# Point defects in crystals that contain indium: density of states near the Fermi level and defect formation energy

For 8 point defects in crystals that contain indium, density of states near the Fermi level and defect formation energy were computed with PBEsol, using Quantum ESPRESSO, and are collected below.

\begin{tabular}{lrrrr}
\hline
crystal & crystal structure & defect & DOS within 0.4 eV of the Fermi level (states/eV per atom) & defect formation energy (eV) \\
\hline
ScIn3 & Cu3Au type & In vacancy, cell of 31 atoms & 0.442 & 0.18 \\
In2Bi & P-6m2 & Bi-on-In antisite (14-fold site), cell of 27 atoms & 0.469 & 0.15 \\
AlInSbN & P3m1 & In vacancy, cell of 35 atoms & 0.200 & 0.86 \\
In4CuAg & I422 & In vacancy, cell of 23 atoms & 0.411 & 0.77 \\
InAg5SnSb & Pmm2 & Sb-on-In antisite, cell of 32 atoms & 0.341 & 0.56 \\
Na3In2Ag & Fd-3m & Ag vacancy, cell of 23 atoms & 0.353 & 0.80 \\
LaInPt4 & I-4m2 & In vacancy, +1\% biaxial strain in the (001) plane, cell of 23 atoms & 0.431 & 1.00 \\
InBP2 & R3m & P vacancy (4-fold site), cell of 27 atoms & 0.136 & -0.46 \\
\hline
\end{tabular}

Plotted against each other, density of states near the Fermi level and defect formation energy scatter without a clear trend in this set. Looking down the defect formation energy column, the values run from -0.46 eV for the P vacancy in InBP2 to 1.00 eV for the In vacancy in LaInPt4. Defect energies are for neutral defects, with atoms exchanged with the pure elements.